All values below are calculated results, not measurements: change in volume per atom and distance to the site's neighbours of 14 point defects in crystals that contain cadmium, obtained with PET-OMAD-S using UPET.

| crystal | crystal structure | defect | change in volume (%) | mean distance to neighbours (Å) |
|---|---|---|---|---|
| Be2Cd3S5 | R3m | Br-doped, cell of 30 atoms | 1.315 | 2.7718 |
| CdSe | wurtzite | Ca-doped, cell of 36 atoms | 1.126 | 2.7847 |
| Zn2Cd3S5 | Cm | In-doped, cell of 30 atoms | 0.584 | 2.4884 |
| Zr4AlCdC2 | P-6m2 | Sn-doped, −0.75% biaxial strain in the (0001) plane, cell of 32 atoms | 0.272 | 3.1739 |
| CdCu2GeTe4 | I-42m | 3.12% Bi | 0.181 | 2.6865 |
| MgSc6CdC2 | Fm-3m | In-doped, cell of 40 atoms | −0.366 | 3.1624 |
| Ga2CdSe4 | C2 | 25% Si, +1.5% biaxial strain in the (110) plane | −0.508 | 2.3421 |
| CdSnBiP | R3m | In-doped, cell of 28 atoms | −0.529 | 2.4887 |
| CdNi3C | Pm-3m | Al-doped, cell of 40 atoms | −0.776 | 2.5802 |
| MgCd2Te2S | Imm2 | 25% Al, +2% biaxial strain in the (100) plane | −1.204 | 2.4991 |
| ZnCdSn2O6 | R3 | Ga-doped, cell of 40 atoms | −1.378 | 2.0301 |
| CdP2 | Pna2_1 | 12.5% Au | −1.701 | 2.4285 |
| CdSiP2 | I-42d | 25% Ga | −1.733 | 2.4181 |
| CdGeAs2 | I-42d | B-doped, cell of 32 atoms | −3.445 | 2.1188 |

Of all entries, Sn-doped Zr4AlCdC2 has the largest distance to the site's neighbours, at 3.1739 Å. Ga-doped ZnCdSn2O6 has the smallest, at 2.0301 Å. Distance to the site's neighbours tends to follow change in volume per atom: the entries with a larger change in volume per atom mostly show a larger distance to the site's neighbours. Compare Br-doped Be2Cd3S5 with Sn-doped Zr4AlCdC2: change in volume per atom 1.315 % against 0.272 %, so Br-doped Be2Cd3S5 has the larger change in volume per atom. Its distance to the site's neighbours, 2.7718 Å, is still smaller than the 3.1739 Å of Sn-doped Zr4AlCdC2.